**Data set: band gap, refractive index, effective electron mass and birefringence of crystals that contain barium**

For 14 crystals that contain barium, we report the band gap, refractive index, effective electron mass and birefringence as obtained from calculations with PBEsol, run in VASP.

| crystal | structure | band gap (eV) | long-wavelength refractive index | electron mass (mₑ) | birefringence, extraordinary less ordinary index |
|---|---|---|---|---|---|
| Ba2LaPO6 | Fm-3m | 4.1 | 2.14 | 0.524 | 0.000 |
| Ba2MgO3 | P-3m1 | 2.0 | 2.10 | 0.562 | −0.003 |
| BaSrHf2O6 | R3m | 3.6 | 2.14 | 0.460 | 0.000 |
| BaSrCaWO6 | I-4 | 3.0 | 2.12 | 0.939 | 0.023 |
| Ba2BiPO6 | Fm-3m | 2.7 | 2.32 | 0.412 | 0.000 |
| BaTaSbO6 | P312 | 2.7 | 1.96 | 0.554 | −0.249 |
| Ba4SeO3 | Pm-3m | 1.8 | 2.20 | 0.455 | 0.000 |
| BaO | NiAs type | 2.4 | 2.16 | 0.530 | 0.060 |
| BaNaRePbO6 | F-43m | 1.8 | 2.43 | 0.835 | 0.000 |
| Ba2SrCaNb2O9 | P-3m1 | 3.0 | 2.13 | 0.894 | −0.113 |
| BaCaZrHfO6 | F-43m | 3.4 | 2.17 | 0.489 | 0.000 |
| Ba2MgS3 | P-3m1 | 1.9 | 2.36 | 0.432 | 0.026 |
| Ba2WTeO8 | I-4 | 3.0 | 1.90 | 0.956 | 0.008 |
| BaLiH3 | cubic perovskite | 2.2 | 2.30 | 0.375 | 0.000 |

The refractive index is highest for BaNaRePbO6, with 2.43, and lowest for Ba2WTeO8, with 1.90. A higher refractive index mostly goes together with a smaller effective electron mass in this set, with some exceptions.

An example that runs the other way is BaNaRePbO6, whose refractive index of 2.43 is higher than the 2.14 of BaSrHf2O6, while its effective electron mass, 0.835 mₑ, is larger than the 0.460 mₑ found for BaSrHf2O6. Although the refractive index of BaSrHf2O6 is close to that of Ba2SrCaNb2O9, at 2.14 compared with 2.13, the two crystals have clearly different effective electron masses, 0.460 mₑ for BaSrHf2O6 and 0.894 mₑ for Ba2SrCaNb2O9. With PBEsol, calculated band gaps tend to come out smaller than the measured values. Calculations of this kind do not show whether all of these crystals can actually be made, and some of them exist only on paper.